**Data set of sheets that contain sulfur with density of states near the Fermi level and work function**

Each row holds one of 9 sheets that contain sulfur, together with its density of states near the Fermi level and work function. The values come from optB88-vdW calculations run in CP2K 2026.2. Before these calculations, the crystal structures had been relaxed with PBE+D3(BJ).

| crystal | form | DOS within 0.2 eV of the Fermi level (states/eV per atom) | work function (eV) |
|---|---|---|---|
| NbS2 | 3 layers | 0.87 | 6.328 |
| NbMoS4 | 3 layers | 0.51 | 6.295 |
| Nb2WMoS8 | single layer | 0.48 | 6.227 |
| VWS4 | 4 layers | 0.50 | 6.131 |
| TaWS4 | 4 layers | 0.44 | 6.098 |
| LiTa2S4 | single layer | 0.37 | 5.985 |
| Zr2HfTaS8 | 2 layers | 0.34 | 5.625 |
| ZrHfTaS6 | single layer | 0.32 | 5.484 |
| HfTeS2 | 2 layers | 0.12 | 4.760 |

Crystals with a larger work function mostly have a higher density of states near the Fermi level as well, though the rule does not hold for every pair. One exception is Nb2WMoS8: its work function is larger than that of VWS4 (6.227 eV against 6.131 eV), yet its density of states near the Fermi level is lower, at 0.48 states/eV per atom against 0.50 states/eV per atom. A close match in work function does not mean a close match in density of states near the Fermi level. NbS2 has 6.328 eV and NbMoS4 6.295 eV, yet the density of states near the Fermi level is 0.87 states/eV per atom for the one and 0.51 states/eV per atom for the other.